Maximum atomic spin moment, volume per atom and formation energy in crystals of space group Fmm2, computed values

Below are maximum atomic spin moment, volume per atom and formation energy for 10 crystals of space group Fmm2. All numbers come from PBE+U calculations run in VASP.

| crystal | max. spin moment of an atom (μB) | volume per atom (Å³) | formation energy (eV/atom) |
|---|---|---|---|
| Sr4Fe6WO16 | 4.20 | 18.85 | -2.262 |
| Ba4Co6MoO16 | 2.94 | 18.44 | -2.063 |
| Ca4Fe6WO16 | 4.21 | 17.57 | -2.247 |
| Sr4Co6SO16 | 2.94 | 16.10 | -2.022 |
| Sr4Mn6SO16 | 3.71 | 15.94 | -2.322 |
| Ca4Ni6SO16 | 2.08 | 15.02 | -1.745 |
| Sr2VFeO5 | 4.15 | 14.20 | -2.629 |
| Sr2CrFeO5 | 4.19 | 14.19 | -2.470 |
| Ti4FeBi6O18 | 3.71 | 13.90 | -2.386 |
| GdCr10Ga3C | 6.91 | 13.72 | 0.031 |

At 18.85 Å³, the volume per atom of Sr4Fe6WO16 is the largest in the set, while GdCr10Ga3C sits at the bottom with 13.72 Å³. The volume per atom and the maximum atomic spin moment do not follow each other in any clear way here. For Ti4FeBi6O18 the volume per atom is 13.90 Å³ and for GdCr10Ga3C it is 13.72 Å³, nearly equal. The maximum atomic spin moment, however, is 3.71 μB for Ti4FeBi6O18 and 6.91 μB for GdCr10Ga3C.